Calculated band gap and formation energy of crystals that contain selenium

The band gap and formation energy given here for 9 crystals that contain selenium were calculated, with PBEsol as the method and Quantum ESPRESSO as the code. The mean atomic mass is listed for reference and follows from the formula, not from any calculation.

| crystal | structure | mean atomic mass (u) | band gap (eV) | formation energy (eV/atom) |
|---|---|---|---|---|
| SrLi4Se2Cl2 | P4/mmm | 38.25 | 2.863 | −1.541 |
| Ca4SbAsSe | P3m1 | 62.28 | 1.114 | −1.203 |
| ScAl2GaSe6 | R3 | 64.25 | 0.726 | −0.890 |
| FeSeS | P2/m | 55.63 | 0.447 | −0.546 |
| Pb2TeSe | R-3m | 155.24 | 0.397 | −0.451 |
| Zn4Te2SeS | Pm | 78.47 | 0.336 | −0.509 |
| W2SeS6O3 | Cmmm | 57.25 | 0.000 | −0.359 |
| KTiSe2 | R3m | 61.23 | 0.000 | −1.200 |
| CdHg2Se3 | Imm2 | 125.08 | 0.000 | −0.310 |

In most cases, the crystal with the larger band gap has the lower formation energy. An example that does not fit is Pb2TeSe, whose band gap (0.397 eV) is larger than that of KTiSe2 (0.000 eV), although its formation energy (−0.451 eV/atom) is higher than that of KTiSe2 (−1.200 eV/atom).